We calculated the density, volume per atom and formation energy of 8 crystals that contain titanium at the SevenNet-l3i5 level with SevenNet. The values are listed in the table below.

| crystal | density (g/cm³) | volume per atom (Å³) | formation energy (eV/atom) |
|---|---|---|---|
| Ti2WN3 (Immm) | 9.04 | 9.84 | −1.14 |
| HfTi2CN2 (I4mm) | 8.15 | 10.67 | −1.52 |
| ZrHfTiN3 (P3m1) | 8.86 | 11.23 | −1.73 |
| Ti3Mo3Si2C4 (P3m1) | 6.14 | 12.07 | −0.54 |
| YTiO3 (R3c) | 5.02 | 12.22 | −3.17 |
| TiTeO4 (Cmmm) | 5.35 | 12.39 | −1.88 |
| Ba2TiSnO6 (P4/mmm) | 6.42 | 13.89 | −2.64 |
| TiW5 (Cmmm) | 16.57 | 16.15 | −0.06 |

In most cases, a crystal whose density is higher also has a formation energy that is higher. A comparison of ZrHfTiN3 and Ti3Mo3Si2C4 runs against this tendency. ZrHfTiN3 has the higher density of the two (8.86 g/cm³ against 6.14 g/cm³), while its formation energy (−1.73 eV/atom) is lower than that of Ti3Mo3Si2C4 (−0.54 eV/atom).